Overview of mean nearest-neighbour distance and Young's modulus in crystals of space group P4/mmm that contain lead

This table collects calculated mean nearest-neighbour distance and Young's modulus for 17 crystals of space group P4/mmm that contain lead. The calculations used PET-OMat-S and were carried out in UPET.

| crystal | mean nearest-neighbour distance (Å) | Young's modulus (GPa) |
|---|---|---|
| LaPbBi2 | 3.51 | 45 |
| RbPbI2Br | 3.34 | 18 |
| Cs2GePbI6 | 3.30 | 20 |
| Cs2HgPbBr6 | 3.09 | 21 |
| Cs2CdPbBr6 | 3.09 | 22 |
| Cs2CdPbBr5Cl | 3.07 | 24 |
| Sn3PbSe3S | 3.02 | 59 |
| Cs2CdPbBr2Cl4 | 2.97 | 26 |
| Cs2ZnPbBr6 | 2.97 | 21 |
| Mn2HgPb | 2.93 | 22 |
| MgPbSeS | 2.89 | 80 |
| MgPbS2 | 2.85 | 86 |
| TiRuPb2O6 | 2.14 | 184 |
| GaPb2SbO6 | 2.13 | 200 |
| TiCrPb2O6 | 2.12 | 185 |
| SrFe2PbO6 | 2.12 | 192 |
| VPb2AsO6 | 2.12 | 190 |

The Young's modulus ranges from 18 GPa for RbPbI2Br to 200 GPa for GaPb2SbO6. The mean nearest-neighbour distance mostly decreases as the Young's modulus increases, with some exceptions.

One exception is LaPbBi2 compared with Cs2ZnPbBr6. Its Young's modulus of 45 GPa exceeds the 21 GPa of Cs2ZnPbBr6, while its mean nearest-neighbour distance of 3.51 Å is larger than the 2.97 Å of Cs2ZnPbBr6. Moving down the group in Cs2ZnPbBr6 21 GPa, Cs2CdPbBr6 22 GPa, Cs2HgPbBr6 21 GPa, the Young's modulus does not follow a monotonic course.